The effective hole mass and volume per atom given below for 12 crystals that contain barium come from calculations with PBEsol in GPAW. The mean atomic mass is not a result of the calculations but follows directly from the formula.

| crystal | structure | hole mass (mₑ) | mean atomic mass (u) | volume per atom (Å³) |
|---|---|---|---|---|
| Ba2ZnGe2O7 | P-42_1m | 3.04 | 49.77 | 16.22 |
| Ba2LaNbO6 | C2/m | 1.50 | 60.25 | 15.89 |
| Ba3GeTe4 | Pm-3m | 0.37 | 124.38 | 38.90 |
| Ba2TeSe | P4/nmm | 0.36 | 120.31 | 38.79 |
| Ba5TeSe4 | I4/m | 0.42 | 113.01 | 36.77 |
| BaZrB2O6 | R-3 | 3.06 | 34.62 | 12.98 |
| BaTi2SnO6 | Amm2 | 2.21 | 44.78 | 12.65 |
| Ba5P4 | Pnma | 0.65 | 90.06 | 31.65 |
| Ba3Ti2SnO9 | Cmmm | 1.12 | 51.36 | 13.08 |
| Ba2SrTi3O9 | Amm2 | 1.16 | 43.32 | 12.46 |
| Ba2SrTeO6 | R-3 | 3.81 | 58.59 | 15.69 |
| BaCaTi2O6 | P4mm | 1.37 | 36.91 | 12.07 |

There is a general tendency for the effective hole mass to be smaller where the mean atomic mass is higher. Ba2SrTeO6 and BaCaTi2O6 go against this tendency: with a mean atomic mass of 58.59 u, Ba2SrTeO6 exceeds BaCaTi2O6 (36.91 u) in this respect, yet its effective hole mass, 3.81 mₑ, is larger than that of BaCaTi2O6, 1.37 mₑ.